Table of Fermi velocity, lattice parameter a and density of states near the Fermi level for crystals of the Cu3Au type that contain silver

Below are Fermi velocity, lattice parameter a and density of states near the Fermi level for 9 crystals of the Cu3Au type that contain silver. They come from calculations with PBE, carried out in Quantum ESPRESSO 7.5.

| crystal | mean Fermi velocity (×10⁵ m/s) | a (Å) | DOS within 0.2 eV of the Fermi level (states/eV per atom) |
|---|---|---|---|
| ZnAg3 | 12.358 | 4.0841 | 0.28 |
| Ag3Pt | 8.506 | 4.0896 | 0.29 |
| MgAg3 | 12.779 | 4.1588 | 0.29 |
| Al3Ag | 12.932 | 4.0752 | 0.35 |
| AgW3 | 6.191 | 4.0114 | 0.56 |
| AgMo3 | 6.135 | 3.9955 | 0.63 |
| VAg3 | 3.356 | 4.1344 | 0.69 |
| AgPt3 | 4.106 | 3.9962 | 0.94 |
| NbAg3 | 1.815 | 4.1832 | 2.17 |

In most pairs of crystals, the one with the higher Fermi velocity has the lower density of states near the Fermi level. Al3Ag and ZnAg3 go against this tendency. Al3Ag has the higher Fermi velocity (12.932 ×10⁵ m/s against 12.358 ×10⁵ m/s), yet its density of states near the Fermi level is higher (0.35 states/eV per atom against 0.28 states/eV per atom).